Point defects in crystals that contain oxygen: distance to the site's neighbours and substitution energy

The distance to the site's neighbours and substitution energy given here for 8 point defects in crystals that contain oxygen are computed values. They come from MACE-MPA-0 calculations carried out with MACE.

```
crystal	crystal structure	defect	mean distance to neighbours (Å)	substitution energy (eV)
SnO2	P4_2/mnm	In-doped, +3% biaxial strain in the (001) plane, cell of 24 atoms	2.1654	1.4
ScGaIn2O6	R3	Al-doped, cell of 40 atoms	1.9796	-2.7
RbYSO	Pmm2	Te-doped, cell of 32 atoms	2.9605	1.2
Zr3HfO8	Amm2	Ta-doped, cell of 24 atoms	1.9198	1.6
TiGeO3	–	Li-doped, sheet, cell of 30 atoms	1.9264	-1.4
AlGa2InO6	R3	Pb-doped, cell of 40 atoms	2.2702	2.4
La2SeO2	P-3m1	As-doped, cell of 30 atoms	3.0943	2.3
SiO2	P4_2/mnm	Ge-doped, cell of 24 atoms	1.8828	3.1
```

Distance to the site's neighbours and substitution energy show no clear relation in this table. Compare Ta-doped Zr3HfO8 and Li-doped TiGeO3. Their distances to the site's neighbours are 1.9198 Å and 1.9264 Å, nearly equal. Their substitution energies are 1.6 eV and -1.4 eV, clearly different. The distance to the site's neighbours of As-doped La2SeO2 is the largest in this set, at 3.0943 Å. At the other end, Ge-doped SiO2 has a distance to the site's neighbours of 1.8828 Å.

The defect energies refer to neutral defects. Atoms are taken from or given to the pure elements.